**Table of band gap, ionisation energy and electron affinity for films with (11-20) faces**

The following table holds the band gap, ionisation energy and electron affinity of 7 films with (11-20) faces. Each value was obtained from an r2SCAN calculation in VASP. A separate relaxation with PBEsol supplied the crystal structures.

```
crystal	crystal structure	film	band gap (eV)	ionisation energy (eV)	electron affinity (eV)
LiNbO2(11-20)	P6_3/mmc	5.8 Å	0.181	2.74	2.55
AlInCu2O4(11-20)	R-3m	4.6 Å	0.549	4.53	3.98
Ge2Sn(11-20)	P-3m1	8.4 Å, H-capped	1.064	4.64	3.58
GeSb2Se4(11-20)	R-3m	3.8 Å	1.481	5.44	3.95
ZnSnN2(11-20)	P3m1	3.4 Å	1.056	5.60	4.54
CdO(11-20)	wurtzite	3.6 Å	1.585	6.21	4.63
BN(11-20)	wurtzite	10.2 Å	4.602	6.94	2.34
```

- The band gap ranges from 0.181 eV for LiNbO2(11-20) to 4.602 eV for BN(11-20).
- Crystals with a larger band gap tend to have a higher ionisation energy as well.
- One exception is Ge2Sn(11-20). Its band gap of 1.064 eV exceeds the 1.056 eV of ZnSnN2(11-20), but its ionisation energy (4.64 eV) is lower than that of ZnSnN2(11-20) (5.60 eV).
- A mean band gap of 0.772 eV holds for the 3 crystals that contain oxygen. The rest have a mean of 2.051 eV.